### Density, volume per atom and formation energy of crystals of four elements

For 8 crystals of four elements, density, volume per atom and formation energy were computed at the vdW-DF-cx level with SIESTA, as listed below.

| crystal | density (g/cm³) | volume per atom (Å³) | formation energy (eV/atom) |
|---|---|---|---|
| GeSnTeSe (P4/mmm) | 6.0 | 27.388 | -0.2969 |
| ZrHfTi2N2 (P2_1) | 7.8 | 13.876 | -1.5490 |
| Ba2HfTiO6 (Fm-3m) | 7.3 | 13.515 | -3.6705 |
| Pt3IrSi2Ge2 (Pm) | 13.0 | 15.628 | -0.5298 |
| Zr2TiTaSi4 (Pm) | 6.7 | 16.234 | -0.8133 |
| Zr2Hf2CN3 (Cm) | 10.3 | 11.991 | -1.9423 |
| CdSnPbH2 (P3m1) | 7.8 | 18.855 | 0.2444 |
| CaMg2Sn2S5 (I4/mmm) | 3.7 | 21.937 | -1.3653 |

The density ranges from 3.7 g/cm³ for CaMg2Sn2S5 to 13.0 g/cm³ for Pt3IrSi2Ge2. Where the volume per atom is larger, the density is usually lower.

The trend breaks for Pt3IrSi2Ge2 and Ba2HfTiO6. Although the volume per atom of Pt3IrSi2Ge2 is larger, at 15.628 Å³ against 13.515 Å³, its density of 13.0 g/cm³ is higher than the 7.3 g/cm³ of Ba2HfTiO6. Pt3IrSi2Ge2 has the larger volume per atom but is still the denser of the two. The reason is its mean atomic mass: 122 u against 60 u for Ba2HfTiO6. Density is mean atomic mass over volume per atom, so the heavier atoms outweigh the extra room.